# Results for crystals that contain gallium, Debye temperature, Poisson's ratio and mean nearest-neighbour distance

What follows is a table of Debye temperature, Poisson's ratio and mean nearest-neighbour distance for 8 crystals that contain gallium, computed with PET-OMat-S in UPET 0.3.1.

```
crystal     structure  elastic Debye temperature (K)  Poisson's ratio  mean nearest-neighbour distance (Å)
Al2GaIn2N5       Imm2                         560.02            0.261                                1.964
GaIn3N4            Pm                         418.97            0.287                                2.075
ScGaBi2O6          R3                         331.14            0.312                                2.077
Ga3In4P7          R3m                         328.99            0.264                                2.459
AlGa2SbAs2       P3m1                         299.15            0.245                                2.518
GaCuSiSe4        Aem2                         240.84            0.254                                2.339
AlGaSe3            Cc                         198.66            0.249                                2.393
GaCuHg2Te4        I-4                         169.38            0.306                                2.678
```

There is a tendency for mean nearest-neighbour distance and Debye temperature to move in opposite directions: where the mean nearest-neighbour distance is larger, the Debye temperature is usually lower. Ga3In4P7 goes against this: its mean nearest-neighbour distance is larger than that of GaCuSiSe4 (2.459 Å against 2.339 Å), yet its Debye temperature is higher, 328.99 K against 240.84 K. GaCuHg2Te4 has the largest mean nearest-neighbour distance here (2.678 Å), and Al2GaIn2N5 the smallest (1.964 Å).